### Maximum shift of a host atom, defect formation energy, outward shift of the neighbours and density of states near the Fermi level of boron vacancies in crystals that contain boron

What we had here were 10 boron vacancies in crystals that contain boron, and for each of them we calculated the maximum shift of a host atom, defect formation energy, outward shift of the neighbours and density of states near the Fermi level with r2SCAN, using the unnamed code.

```
crystal  crystal structure                                     defect  max. shift of a host atom (Å)  defect formation energy (eV)  mean outward shift of neighbours (Å)  DOS within 0.4 eV of the Fermi level (states/eV per atom)
ThRu2B2               Fddd                B vacancy, cell of 29 atoms                            0.3                           2.5                                 -0.16                                                       0.38
LaB5C                 P4mm  B vacancy (1-fold site), cell of 55 atoms                            0.2                           0.7                                  0.06                                                       0.17
NiB                   Cmcm                B vacancy, cell of 23 atoms                            0.1                           0.2                                 -0.02                                                       0.33
HfB2                P6/mmm                B vacancy, cell of 53 atoms                            0.1                           3.4                                  0.07                                                       0.12
TaB              rock salt                B vacancy, cell of 31 atoms                            0.1                           0.2                                  0.06                                                       0.23
MoB2              P6_3/mmc  B vacancy (site 2 of 3), cell of 47 atoms                            0.0                           0.4                                 -0.05                                                       0.29
ZrNb3B8             P6/mmm  B vacancy (site 1 of 2), cell of 23 atoms                            0.0                           0.9                                  0.03                                                       0.23
Ta3B4                 Immm  B vacancy (9-fold site), cell of 34 atoms                            0.0                           1.6                                  0.00                                                       0.23
WB                I4_1/amd                B vacancy, cell of 31 atoms                            0.0                          -0.3                                 -0.04                                                       0.31
Hf4BN3               Pm-3m                B vacancy, cell of 31 atoms                            0.0                           1.2                                  0.04                                                       0.27
```

When we lined up density of states near the Fermi level against outward shift of the neighbours, the crystals with a higher density of states near the Fermi level mostly had a smaller outward shift of the neighbours, though not in every case. The B vacancy in NiB and the B vacancy in MoB2 were among the cases that broke the trend. With 0.33 states/eV per atom, the B vacancy in NiB had a density of states near the Fermi level that was higher than the 0.29 states/eV per atom of the B vacancy in MoB2, and still its outward shift of the neighbours of -0.02 Å was larger than the -0.05 Å of the B vacancy in MoB2. Looking down the outward shift of the neighbours column, the B vacancy in HfB2 came out on top with 0.07 Å, while the B vacancy in ThRu2B2 was at the other end with -0.16 Å.

The defect energies were for neutral defects, with atoms exchanged with the pure elements.